### Band gaps for a set of crystals of three elements

Below are calculated values of band gaps for 10 crystals of three elements. The calculations used optB86b-vdW in VASP 6.6.1. Structures were relaxed beforehand with HSE06. The mean atomic mass is given for reference. It follows from the formula alone.

| crystal | structure | band gap (eV) | mean atomic mass (u) |
|---|---|---|---|
| ZnGeP2 | P-4m2 | 0.148 | 50.0 |
| Ru4Si3Ge | R3 | 0.168 | 70.1 |
| Ag2GeS3 | Cmc2_1 | 0.607 | 64.1 |
| GaAgO2 | R-3m | 0.733 | 52.4 |
| ZnSiP2 | P-4m2 | 0.793 | 38.9 |
| LuBiO4 | I4_1/a | 0.964 | 74.7 |
| Ca2PtO4 | Pbam | 1.060 | 48.5 |
| PbZrO3 | Imma | 2.170 | 69.3 |
| YScO3 | Pmn2_1 | 2.215 | 36.4 |
| LuNbO4 | I4_1/a | 3.863 | 55.3 |

The largest band gap here is 3.863 eV, for LuNbO4. The smallest is 0.148 eV, for ZnGeP2. These data show no clear trend of mean atomic mass with band gap. The 6 crystals that contain oxygen have a mean band gap of 1.834 eV. The others have a mean of 0.429 eV.